## Table of density of states near the Fermi level, change in volume per atom and distance to the site's neighbours for point defects in crystals that contain yttrium

I calculated the density of states near the Fermi level, change in volume per atom and distance to the site's neighbours of 9 point defects in crystals that contain yttrium with PBEsol in Quantum ESPRESSO 7.5, and the table below lists the results.

```
crystal  crystal structure                                                               defect  DOS within 0.4 eV of the Fermi level (states/eV per atom)  change in volume (%)  mean distance to neighbours (Å)
LaY2                 P-6m2                                                               25% Ca                                                      1.676                 3.197                            3.657
YCo2           cubic Laves                                                             6.25% Sr                                                      1.210                 0.558                            3.003
YZn              CsCl type                                           Li-doped, cell of 32 atoms                                                      0.925                 0.595                            3.102
YOs2              P6_3/mmc                                                               25% Sc                                                      0.919                -1.765                            3.107
YNi4B               P6/mmm                                                             16.7% Sc                                                      0.567                -1.017                            2.809
YSe                 I4/mmm  Cl-doped, −2.4% biaxial strain in the (001) plane, cell of 32 atoms                                                      0.493                -0.254                            2.830
YIn3N4               Pm-3m                                                              12.5% C                                                      0.346                 1.096                            2.355
Y2PCl3              P4/mmm                                            O-doped, cell of 24 atoms                                                      0.133                -0.250                            2.693
YSc5N6               P-3m1                                           Al-doped, cell of 36 atoms                                                      0.037                -1.164                            2.182
```

LaY2 with 25% Ca has the highest density of states near the Fermi level in the table (1.676 states/eV per atom), and Al-doped YSc5N6 has the lowest density of states near the Fermi level (0.037 states/eV per atom). Crystals with a larger distance to the site's neighbours mostly have a higher density of states near the Fermi level as well, though not in every case. One exception is YOs2 with 25% Sc: its distance to the site's neighbours is larger than that of YCo2 with 6.25% Sr (3.107 Å against 3.003 Å), yet its density of states near the Fermi level is lower (0.919 states/eV per atom against 1.210 states/eV per atom).